# Values of maximum gap near the Fermi level and substitution energy for point defects in crystals that contain oxygen

This table covers 12 point defects in crystals that contain oxygen. For each it gives maximum gap near the Fermi level and substitution energy, as calculated with PBEsol using SIESTA.

```
crystal     crystal structure                      defect  max. gap near the Fermi level (eV)  substitution energy (eV)
LaMg2TaO6                 R-3   Y-doped, cell of 40 atoms                                 4.2                     −0.61
ScTa2AlO8                Imm2   W-doped, cell of 36 atoms                                 1.9                      3.34
Hg6Si2O7                 C2/m  Pb-doped, cell of 30 atoms                                 0.4                     −0.36
LaAlO3                   R-3c   W-doped, cell of 40 atoms                                 2.4                      9.71
LaN3O6                    R3m  Sr-doped, cell of 50 atoms                                 2.1                      2.37
Ba3SrNb2O9              P-3m1  La-doped, cell of 30 atoms                                 2.9                      0.55
Si3SnO8                    C2  In-doped, cell of 24 atoms                                 3.3                      6.86
MgZnO2                     P2  In-doped, cell of 32 atoms                                 1.5                      2.26
Au2O3                    Fdd2  Cl-doped, cell of 30 atoms                                 0.5                      0.77
Sr2ZrHfO6                I4/m  Ca-doped, cell of 30 atoms                                 3.8                      0.40
LuYO3                    P3m1  Sc-doped, cell of 30 atoms                                 4.0                      0.05
ZnO               zinc blende   Y-doped, cell of 32 atoms                                 0.9                     −3.59
```

Knowing the substitution energy of a crystal here says little about its maximum gap near the Fermi level. At 4.2 eV, the maximum gap near the Fermi level of Y-doped LaMg2TaO6 is the largest here. The maximum gap near the Fermi level of Pb-doped Hg6Si2O7, 0.4 eV, is the smallest. The energies are for neutral defects. The reference for exchanged atoms is the pure elements.